Films that contain phosphorus: electron affinity, ionisation energy and band gap

For 11 films that contain phosphorus, the electron affinity, ionisation energy and band gap given here were computed at the PBE0@PBE level using GPAW. Before these calculations, all structures were relaxed with PBE.

| crystal | crystal structure | film | electron affinity (eV) | ionisation energy (eV) | band gap (eV) |
|---|---|---|---|---|---|
| LiPS3(110) | C2/m | 5.6 Å | 3.55 | 7.533 | 3.98 |
| Na3PSe4(100) | P-42_1c | 11.1 Å | 3.27 | 6.438 | 3.17 |
| AlGaInP3(11-20) | P3m1 | 8.0 Å | 3.50 | 6.259 | 2.76 |
| Ga3In2P5(100) | Imm2 | 8.0 Å | 3.38 | 6.086 | 2.71 |
| Mg2PBr(11-20) | R3m | 8.5 Å | 3.48 | 6.109 | 2.63 |
| BaMg2P2(11-20) | P-3m1 | 11.0 Å | 2.20 | 4.768 | 2.57 |
| GaInAsP(11-20) | P3m1 | 6.2 Å | 3.80 | 6.117 | 2.32 |
| Al5Ga5As6P4(11-20) | – | 10 Å, P at the surface | 3.92 | 6.018 | 2.10 |
| Al2GaP3(010) | Imm2 | 5.8 Å | 4.48 | 6.360 | 1.88 |
| GaInP2(11-20) | R3m | 6.1 Å | 4.17 | 6.052 | 1.88 |
| Ga3As2P(100) | Imm2 | 6.0 Å | 4.18 | 5.899 | 1.72 |

The largest band gap in the table belongs to LiPS3(110) (3.98 eV), and the smallest to Ga3As2P(100) (1.72 eV). Taken as a whole, the entries with a larger band gap show a smaller electron affinity in most cases. One departure concerns LiPS3(110) and BaMg2P2(11-20). The band gap is 3.98 eV for LiPS3(110) and 2.57 eV for BaMg2P2(11-20), while the electron affinity is 3.55 eV and 2.20 eV respectively, so the electron affinity of LiPS3(110) is larger despite the larger band gap.